We calculated the band gap, mean nearest-neighbour distance and electronic permittivity of 20 crystals of four elements with r2SCAN. The calculations used the unnamed code. The table gives the results. The mean atomic mass is not a calculated result. It follows from the formula.

```
crystal     structure  band gap (eV)  mean nearest-neighbour distance (Å)  mean atomic mass (u)  electronic relative permittivity
CaMgC2O6          R-3          5.872                               1.4740                  18.4                             2.656
Li3Al2GaO6         Cm          2.168                               1.7772                  20.0                             3.026
CaZnC2O6          R-3          4.796                               1.4751                  22.5                             2.905
Mg2Al3GaO8         Cm          4.849                               1.8694                  23.4                             3.090
Li3AlGa2O6         Cm          1.768                               1.7920                  23.6                             3.191
CaCdC2O6          R-3          4.263                               1.4946                  27.3                             2.868
Mg2AlGa3O8         Cm          3.633                               1.9079                  29.5                             3.404
CuCSN             R3m          2.383                               1.4686                  30.4                             4.596
ScZnGaO4          R3m          2.936                               1.9640                  34.9                             4.041
Si2GeSn3N8         Cm          1.605                               1.9115                  42.6                             6.340
K2TaNbO6       P4/mmm          1.998                               2.1607                  44.8                             5.317
K2TaNbO6        Fm-3m          2.243                               2.1611                  44.8                             5.309
K2TaNbO6           Cm          2.614                               2.0889                  44.8                             4.887
InGaZnO4          R3m          1.766                               1.9811                  44.8                             4.080
Lu2ScAlO6        C2/m          4.535                               1.9729                  51.8                             4.153
Ba2TiSnO6       Fm-3m          3.413                               2.1707                  53.7                             4.869
K2BiSbO4           C2          2.095                               2.1906                  59.1                             3.771
Ba2HfTiO6       Fm-3m          2.899                               2.1792                  59.7                             5.039
ZnBeTeSe         Pmm2          1.931                               2.3851                  70.2                             6.721
Cs2BiSbO4          C2          2.664                               2.2662                  82.6                             3.519
```

ZnBeTeSe has the highest electronic permittivity, 6.721. CaMgC2O6 has the lowest electronic permittivity, 2.656. Crystals with a higher mean atomic mass tend to have a higher electronic permittivity. An exception is Cs2BiSbO4. Its mean atomic mass of 82.6 u is higher than the 42.6 u of Si2GeSn3N8. Its electronic permittivity of 3.519 is lower than the 6.340 of Si2GeSn3N8. The 17 crystals that contain oxygen have a mean electronic permittivity of 3.890. The others have a mean of 5.886.